## Summary of calculated volume per atom, formation energy and density in crystals that contain germanium

We calculated the volume per atom, formation energy and density of 15 crystals that contain germanium with PBEsol, using SIESTA, and collect the results here.

```
crystal      structure  volume per atom (Å³)  formation energy (eV/atom)  density (g/cm³)
Ti3GeC2       P6_3/mmc                  12.1                     -0.9756              5.5
In2Ge2O7          C2/m                  13.2                     -1.6052              5.6
Ca6GeO8          Fm-3m                  13.8                     -2.8928              3.5
TiTaGe2           Immm                  16.1                     -0.3443              9.6
ZrAgGe2         P4/nmm                  17.7                     -0.4680              8.1
Zr4GeAs7            Pm                  18.9                     -0.9073              7.1
PdGe          P6_3/mmc                  20.1                     -0.0134              7.4
SiGe3            P-3m1                  22.5                      0.0198              4.5
MgGeP2          Pna2_1                  22.5                     -0.2635              2.9
Ge7Pb3C2            Cm                  22.8                      0.5906              7.0
Cu4SiGeTe6          Cm                  26.2                      0.0794              5.9
Ge3Sn            P-6m2                  26.3                      0.0449              5.3
Ge5Sn3            P3m1                  27.7                      0.0485              5.4
BeGeBi2            R3m                  27.9                      0.3394              7.4
SiGe4Sn8Pb3       P3m1                  32.3                      0.1591              6.1
```

Sorting the crystals by density does not put them in any recognizable order of formation energy.